### Effective electron mass, band gap and linear thermal expansion coefficient at 300 K for crystals that contain sodium: calculated values

For 15 crystals that contain sodium, we calculated effective electron mass, band gap and linear thermal expansion coefficient at 300 K with PBEsol as implemented in VASP 6.6.1, and the results are collected below.

| crystal | structure | electron mass (mₑ) | band gap (eV) | linear thermal expansion at 300 K (×10⁻⁶/K) |
|---|---|---|---|---|
| Na4Mg3ZnAs4 | I-42m | 0.09 | 0.82 | 22.41 |
| NaSrP | P-62m | 0.19 | 1.25 | 18.42 |
| Na3LiTe2 | Pn-3m | 0.22 | 2.18 | 30.52 |
| Na5Li3Te4 | P-43m | 0.22 | 2.30 | 27.72 |
| Na4SeS | P4/mmm | 0.25 | 2.16 | 25.51 |
| NaCaP | P-62m | 0.26 | 1.28 | 18.90 |
| K7NaSe4 | P-43m | 0.31 | 2.03 | 28.73 |
| K5Na3S4 | P-43m | 0.33 | 2.29 | 29.97 |
| KNa3O2 | Pn-3m | 0.33 | 1.51 | 33.05 |
| K7NaS4 | P-43m | 0.35 | 2.27 | 28.27 |
| Na4BrCl3 | Pm-3m | 0.37 | 4.74 | 38.50 |
| NaLi3Te2 | Pn-3m | 0.37 | 2.52 | 26.08 |
| Cs2NaYF6 | Fm-3m | 0.45 | 7.08 | 30.90 |
| NaScSe2 | R-3m | 0.62 | 1.15 | 17.92 |
| NaLiN2O6 | R-3 | 3.01 | 3.00 | 38.66 |

The band gap and the linear thermal expansion coefficient at 300 K tend to go up together: where the band gap is larger, the linear thermal expansion coefficient at 300 K is mostly larger as well. The tendency does not hold for NaLi3Te2 and KNa3O2. The band gap is 2.52 eV for NaLi3Te2 and 1.51 eV for KNa3O2, while the linear thermal expansion coefficient at 300 K is 26.08 ×10⁻⁶/K and 33.05 ×10⁻⁶/K respectively, so the linear thermal expansion coefficient at 300 K of NaLi3Te2 is smaller. For the linear thermal expansion coefficient at 300 K, the extremes are NaLiN2O6 (38.66 ×10⁻⁶/K) and NaScSe2 (17.92 ×10⁻⁶/K).